Worked example: density of states near the Fermi level and work function of films that contain nickel

Using CP2K at the LDA level, we computed the density of states near the Fermi level and work function of 19 films that contain nickel. The table collects these results. Before the calculations, all structures were relaxed with a different method, PBE.

| crystal | crystal structure | film | DOS within 0.2 eV of the Fermi level (states/eV per atom) | work function (eV) |
|---|---|---|---|---|
| Ga2Ni3Sn2(001) | C2/m | 4.9 Å | 0.664 | 4.524 |
| Ni2SiGe(010) | Pmc2_1 | 17.2 Å | 0.441 | 4.465 |
| ZrNi(010) | Cmcm | 20.0 Å | 0.873 | 3.858 |
| InNiCu(11-20) | P3m1 | 6.5 Å | 0.591 | 4.769 |
| TiNiGe2(100) | Pmn2_1 | 9.8 Å | 0.584 | 4.351 |
| Al4Ni(10-11) | R-3m | 4.9 Å | 0.500 | 4.296 |
| CoNiSi4(100) | Pmmn | 7.6 Å | 0.432 | 5.145 |
| Zn2GaNi3(110) | P4/mmm | 5.9 Å | 0.565 | 4.841 |
| Zr2NiP(010) | P2_1/m | 3.6 Å | 1.251 | 3.792 |
| Ni2SeS(11-20) | P-6m2 | 7.1 Å | 1.047 | 4.960 |
| AlNi(11-20) | R-3m | 8.2 Å | 0.590 | 4.366 |
| CoNiGe2(010) | Pmn2_1 | 21.3 Å | 0.630 | 4.658 |
| TiNiSi(100) | Pnma | 12.3 Å | 0.624 | 4.783 |
| NiSi2(111) | fluorite | 18.9 Å | 0.325 | 4.637 |
| Ni3Te2(010) | P2_1/m | 5.7 Å | 0.967 | 4.724 |
| Ni3Sn4(110) | C2/m | 7.8 Å | 0.679 | 4.679 |
| NiCuAgSn(100) | Pmn2_1 | 8.9 Å | 0.498 | 4.775 |
| InNi4Sb(11-20) | P-6m2 | 6.4 Å | 0.950 | 4.804 |
| FeNi(101) | P4/mmm | 6.2 Å | 0.959 | 4.893 |

No crystal in the table exceeds Zr2NiP(010) in density of states near the Fermi level (1.251 states/eV per atom), and none falls below NiSi2(111) (0.325 states/eV per atom). For these crystals, the work function and the density of states near the Fermi level appear to vary independently of each other. With a work function of 4.724 eV and 4.775 eV, Ni3Te2(010) and NiCuAgSn(100) are almost alike in this respect. Their density of states near the Fermi level is not: 0.967 states/eV per atom against 0.498 states/eV per atom. Among the crystals that contain silicon, 4 in number, the density of states near the Fermi level averages 0.456 states/eV per atom. The other crystals average 0.757 states/eV per atom.